A table of crystals of three elements with their minimum optical phonon frequency, formation energy, mean nearest-neighbour distance and maximum zone-centre phonon frequency without LO shift

Calculations with SevenNet-0 in SevenNet give the minimum optical phonon frequency, formation energy, mean nearest-neighbour distance and maximum zone-centre phonon frequency without LO shift for the 12 crystals of three elements in the table below.

| crystal | structure | min. optical phonon at Γ (cm⁻¹) | formation energy (eV/atom) | mean nearest-neighbour distance (Å) | max. phonon at Γ, no LO shift (cm⁻¹) |
|---|---|---|---|---|---|
| BePt2Ge | Heusler | -181.1 | -0.3294 | 2.63 | 104 |
| Li2Cu3F6 | C2/m | -90.0 | -1.7464 | 1.89 | 478 |
| SnPbO3 | Amm2 | -53.9 | -1.4194 | 2.13 | 608 |
| Sr3HfF10 | Pmmm | 27.9 | -3.7748 | 2.32 | 525 |
| InNiPd | P4/nmm | 30.5 | -0.2045 | 2.63 | 221 |
| Zn2CuO3 | P6_3mc | 39.6 | -1.1094 | 1.99 | 480 |
| ZrIrP2 | P4/nmm | 47.1 | -0.9107 | 2.56 | 361 |
| TaNb4N5 | R-3m | 50.4 | -0.9160 | 2.18 | 601 |
| NbW2Mo | P2/m | 75.7 | -0.1567 | 2.75 | 209 |
| TiTaW2 | F-43m | 81.6 | -0.2458 | 2.78 | 186 |
| Ti3NbMn4 | Fmmm | 95.0 | -0.2955 | 2.60 | 271 |
| ZrHf3O8 | P1 | 112.0 | -3.5401 | 2.09 | 704 |

The formation energy ranges from -3.7748 eV/atom for Sr3HfF10 up to -0.1567 eV/atom for NbW2Mo. Crystals with a higher formation energy mostly have a larger mean nearest-neighbour distance as well. One exception: Zn2CuO3 has a higher formation energy than Sr3HfF10 (-1.1094 eV/atom against -3.7748 eV/atom), while its mean nearest-neighbour distance is smaller (1.99 Å against 2.32 Å). In the table of phonon frequencies, a negative value stands for an imaginary frequency. When one appears, the structure is not stable in this form.